Listed here are the work function and density of states near the Fermi level of 11 films with (10-10) faces. Each value was computed with r2SCAN+SOC in the unnamed code. Before these calculations, all crystal structures had been relaxed with PBEsol.

```
crystal          crystal structure                     film  work function (eV)  DOS within 0.2 eV of the Fermi level (states/eV per atom)
TiMoN2(10-10)                P-3m1                   12.3 Å               3.779                                                      0.351
PtTe2(10-10)             CdI2 type                   14.0 Å               4.918                                                      0.359
TaNbC2(10-10)                P-3m1                   10.8 Å               4.587                                                      0.403
ZrHf2C3(10-10)               P-3m1                   11.3 Å               3.859                                                      0.448
NbMoAs2(10-10)               P-3m1                   14.4 Å               4.649                                                      0.486
Zr3C2N(10-10)               P6_322                    4.9 Å               3.183                                                      0.528
Hf2CN(10-10)                 P-3m1                    8.2 Å               3.491                                                      0.529
Zr2NbC2N(10-10)              P-3m1                    5.6 Å               3.789                                                      0.596
CaLi2(10-10)                     –  11 Å, Ca at the surface               2.812                                                      0.703
SrCaLi4(10-10)                   –  11 Å, Sr at the surface               2.550                                                      0.715
BaCaLi4(10-10)                   –  11 Å, Ba at the surface               2.231                                                      0.740
```

The work function and the density of states near the Fermi level tend to run opposite. A larger work function usually comes with a lower density of states near the Fermi level. This does not hold for NbMoAs2(10-10) and TiMoN2(10-10). NbMoAs2(10-10) has the larger work function of the two, 4.649 eV against 3.779 eV. Its density of states near the Fermi level of 0.486 states/eV per atom is higher than the 0.351 states/eV per atom of TiMoN2(10-10). At 0.740 states/eV per atom, the density of states near the Fermi level of BaCaLi4(10-10) is the highest here. The density of states near the Fermi level of TiMoN2(10-10), 0.351 states/eV per atom, is the lowest. The 3 crystals that contain calcium have a mean density of states near the Fermi level of 0.719 states/eV per atom. The rest average 0.463 states/eV per atom.